Density of states near the Fermi level, density and Fermi velocity for a set of crystals of space group Cmmm

The values of density of states near the Fermi level, density and Fermi velocity in this table are calculated, not measured. They come from PBEsol runs in GPAW for 11 crystals of space group Cmmm. The column of mean atomic mass comes from the formula, not from the calculations.

```
crystal,DOS within 0.2 eV of the Fermi level (states/eV per atom),density (g/cm³),mean atomic mass (u),mean Fermi velocity (×10⁵ m/s)
AlAu,0.21,11.22,112.0,12.99
Al3Pt,0.32,7.63,69.0,7.64
TaGa,0.39,12.79,125.3,5.72
TiNbSi2,0.54,5.49,49.2,4.25
Te,0.55,6.82,127.6,16.10
NbMo,0.61,9.65,94.4,7.88
AgW,0.67,15.08,145.9,5.76
Cu3Ir,0.69,12.98,95.7,3.85
TiW3,0.77,15.88,149.8,4.72
CoCu,1.00,9.20,61.2,3.22
HfTa3,1.48,16.16,180.3,3.75
```

The Fermi velocity ranges from 3.22 ×10⁵ m/s for CoCu to 16.10 ×10⁵ m/s for Te. The Fermi velocity tends to fall as the density of states near the Fermi level rises. Some crystals do not follow this. Compare Te with Al3Pt. The density of states near the Fermi level of Te is higher, at 0.55 states/eV per atom versus 0.32 states/eV per atom. Its Fermi velocity, at 16.10 ×10⁵ m/s versus 7.64 ×10⁵ m/s, is higher all the same. One more exception comes from NbMo and TaGa. Although the density of states near the Fermi level of NbMo is higher at 0.61 states/eV per atom, compared with 0.39 states/eV per atom for TaGa, the Fermi velocity of NbMo is higher at 7.88 ×10⁵ m/s, compared with 5.72 ×10⁵ m/s for TaGa. A similar density of states near the Fermi level does not mean a similar Fermi velocity. TiNbSi2 has 0.54 states/eV per atom and 4.25 ×10⁵ m/s, while Te has 0.55 states/eV per atom and 16.10 ×10⁵ m/s.